Calculated volume per atom, density, density of states near the Fermi level and lattice parameter c of crystals with the hcp structure

We calculated the volume per atom, density, density of states near the Fermi level and lattice parameter c of 6 crystals with the hcp structure with revPBE, using GPAW, and collect the results here.

```
crystal  volume per atom (Å³)  density (g/cm³)  DOS within 0.2 eV of the Fermi level (states/eV per atom)  c (Å)
Ag                       18.4              9.7                                                        0.3  4.888
Nb                       18.8              8.2                                                        1.4  5.247
Zr                       23.7              6.4                                                        1.0  5.188
Sc                       25.3              3.0                                                        2.1  5.227
Be                        8.2              1.8                                                        0.1  3.607
Mg                       23.4              1.7                                                        0.4  5.203
```

The volume per atom is largest for Sc, with 25.3 Å³, and smallest for Be, with 8.2 Å³. On the whole, a higher density of states near the Fermi level goes with a larger volume per atom, but not in every case. The trend does not hold for Nb and Zr. With 1.4 states/eV per atom against 1.0 states/eV per atom, Nb has the higher density of states near the Fermi level, and still its volume per atom, at 18.8 Å³, is smaller than that of Zr, at 23.7 Å³.